For 10 crystals of space group I4/m, the formation energy, mean nearest-neighbour distance and band gap were calculated with PBE, using the unnamed code, and are collected in the table below. The mean atomic mass is simply worked out from the formula, not obtained from the calculations.

| crystal | formation energy (eV/atom) | mean nearest-neighbour distance (Å) | mean atomic mass (u) | band gap (eV) |
|---|---|---|---|---|
| Zr4HfO10 | -3.35 | 2.210 | 47 | 3.4 |
| La2ScTiO6 | -3.31 | 2.117 | 47 | 0.0 |
| Y2ScTiO6 | -3.19 | 2.068 | 37 | 0.0 |
| Sr2ScVO6 | -2.95 | 2.062 | 37 | 1.4 |
| Ca2TaRuO6 | -2.43 | 2.085 | 46 | 0.0 |
| AlRuBi2O6 | -1.38 | 2.039 | 64 | 0.0 |
| MoTeO6 | -1.27 | 1.903 | 40 | 0.6 |
| Ga2Te5 | -0.24 | 2.734 | 111 | 1.0 |
| In2Te5 | -0.23 | 2.890 | 124 | 1.0 |
| Tl2Te5 | -0.03 | 2.963 | 150 | 0.2 |

As a tendency, a higher mean atomic mass goes with a larger mean nearest-neighbour distance. A few crystals may depart from it. The trend does not hold for AlRuBi2O6 and Ca2TaRuO6. Although AlRuBi2O6 has the higher mean atomic mass, 64 u compared with 46 u, its mean nearest-neighbour distance of 2.039 Å is smaller than that of Ca2TaRuO6, 2.085 Å.